# Density of states near the Fermi level, surface energy, net spin moment per atom and work function of selected films with (11-20) faces that contain cobalt

The table below lists density of states near the Fermi level, surface energy, net spin moment per atom and work function for 12 films with (11-20) faces that contain cobalt, calculated with PBEsol in VASP 6.6.1.

| crystal | crystal structure | film | DOS within 0.2 eV of the Fermi level (states/eV per atom) | surface energy (J/m²) | net moment per atom (μB) | work function (eV) |
|---|---|---|---|---|---|---|
| CoRh(11-20) | WC type | 3.9 Å | 1.457 | 2.708 | 1.4 | 4.6 |
| Co2Ni2Pt(11-20) | R3m | 3.9 Å | 1.438 | 2.464 | 1.1 | 4.8 |
| Mn2Co2SiGe(11-20) | P-6m2 | 7.9 Å | 0.888 | 2.153 | 1.1 | 4.8 |
| CoNiPd(11-20) | P3m1 | 7.8 Å | 1.224 | 2.142 | 1.0 | 4.6 |
| AlCoNi(11-20) | P3m1 | 3.9 Å | 1.304 | 2.131 | 0.5 | 4.3 |
| Co3Si2(11-20) | P-6m2 | 7.5 Å | 0.947 | 2.124 | 0.3 | 5.0 |
| Al2Co(11-20) | CdI2 type | 6.9 Å | 0.819 | 1.779 | 0.3 | 4.2 |
| Al3Co(11-20) | R-3m | 7.0 Å | 0.718 | 1.610 | 0.2 | 4.2 |
| CoCu2Ag(11-20) | P3m1 | 5.2 Å | 0.772 | 1.561 | 0.4 | 4.4 |
| Ti2Al3Co3(11-20) | R3m | 6.9 Å | 0.973 | 1.520 | 0.5 | 3.9 |
| MnCoSn(11-20) | P6_3/mmc | 8.6 Å | 0.811 | 1.431 | 1.4 | 4.6 |
| La2CoCuO6(11-20) | R-3 | 10.9 Å | 0.644 | 1.032 | 0.2 | 5.5 |

Of all entries, CoRh(11-20) has the highest surface energy, at 2.708 J/m². La2CoCuO6(11-20) has the lowest, at 1.032 J/m². Sorting by density of states near the Fermi level roughly sorts by surface energy as well, with a higher density of states near the Fermi level usually meaning a higher surface energy. The tendency breaks for Ti2Al3Co3(11-20) and Al2Co(11-20). Although the density of states near the Fermi level of Ti2Al3Co3(11-20) (0.973 states/eV per atom) is higher than that of Al2Co(11-20) (0.819 states/eV per atom), the surface energy of Ti2Al3Co3(11-20) (1.520 J/m²) is lower than that of Al2Co(11-20) (1.779 J/m²).